For 14 crystals that contain silicon, the table gives the volume per atom and maximum atomic spin moment as calculated with LDA in Quantum ESPRESSO.

```json
[
  {"crystal": "FeCo2Si", "structure": "Heusler", "volume per atom (Å³)": 10.3, "max. spin moment of an atom (μB)": 2.56},
  {"crystal": "CoNiSi", "structure": "half-Heusler", "volume per atom (Å³)": 12.0, "max. spin moment of an atom (μB)": 0.81},
  {"crystal": "MnCo2Si", "structure": "Heusler", "volume per atom (Å³)": 10.4, "max. spin moment of an atom (μB)": 2.75},
  {"crystal": "CoAu6Si", "structure": "P4/mmm", "volume per atom (Å³)": 15.6, "max. spin moment of an atom (μB)": 1.62},
  {"crystal": "CoMoSi", "structure": "half-Heusler", "volume per atom (Å³)": 13.5, "max. spin moment of an atom (μB)": 0.00},
  {"crystal": "CrCo2Si", "structure": "Heusler", "volume per atom (Å³)": 10.5, "max. spin moment of an atom (μB)": 1.81},
  {"crystal": "Co2RuSi", "structure": "Heusler", "volume per atom (Å³)": 11.2, "max. spin moment of an atom (μB)": 1.22},
  {"crystal": "MnFe2Si", "structure": "Heusler", "volume per atom (Å³)": 10.2, "max. spin moment of an atom (μB)": 2.28},
  {"crystal": "VCo2Si", "structure": "Heusler", "volume per atom (Å³)": 10.6, "max. spin moment of an atom (μB)": 0.79},
  {"crystal": "FeSi", "structure": "P6/mmm", "volume per atom (Å³)": 12.3, "max. spin moment of an atom (μB)": 1.07},
  {"crystal": "CoPd6Si", "structure": "P4/mmm", "volume per atom (Å³)": 13.5, "max. spin moment of an atom (μB)": 2.10},
  {"crystal": "Ir2SiGe", "structure": "Heusler", "volume per atom (Å³)": 13.5, "max. spin moment of an atom (μB)": 0.00},
  {"crystal": "HfCoSi", "structure": "half-Heusler", "volume per atom (Å³)": 15.2, "max. spin moment of an atom (μB)": 0.20},
  {"crystal": "MnCoSi", "structure": "Pnma", "volume per atom (Å³)": 10.9, "max. spin moment of an atom (μB)": 2.11}
]
```

The maximum atomic spin moment and the volume per atom run in opposite directions, with a larger maximum atomic spin moment generally going with a smaller volume per atom. CoPd6Si departs from this trend: its maximum atomic spin moment is larger than that of VCo2Si (2.10 μB against 0.79 μB), yet its volume per atom is larger (13.5 Å³ against 10.6 Å³).